Calculated minimum direct gap, formation energy, density and mean nearest-neighbour distance for crystals that contain potassium

Listed below are the minimum direct gap, formation energy, density and mean nearest-neighbour distance of 8 crystals that contain potassium. All values were calculated with PBEsol using Quantum ESPRESSO.

| crystal | minimum direct gap (eV) | formation energy (eV/atom) | density (g/cm³) | mean nearest-neighbour distance (Å) |
|---|---|---|---|---|
| K3BiCl6 (Fm-3m) | 3.940 | -1.57 | 2.566 | 2.9573 |
| K2O (rutile) | 0.715 | -1.03 | 2.087 | 2.6236 |
| KYCd2Cl8 (Cm) | 3.126 | -1.59 | 3.250 | 2.5990 |
| K2Na2Br2O (I4/mmm) | 1.141 | -1.46 | 2.594 | 2.4875 |
| KInO2 (R-3m) | 0.903 | -1.37 | 4.608 | 2.2578 |
| K2CdH4 (I4/mmm) | 2.651 | -0.14 | 2.911 | 2.2410 |
| KLaZr2O6 (Fm-3m) | 2.748 | -3.17 | 5.422 | 2.2303 |
| KLaTi2O6 (Pmm2) | 2.083 | -3.17 | 5.214 | 2.0859 |

KLaZr2O6 has the highest density of the table, 5.422 g/cm³, and K2O the lowest, 2.087 g/cm³. Where the density is higher, the mean nearest-neighbour distance is usually smaller. K3BiCl6 does not follow this tendency. Compared with K2O, it has the higher density (2.566 g/cm³ against 2.087 g/cm³), but the larger mean nearest-neighbour distance (2.9573 Å against 2.6236 Å).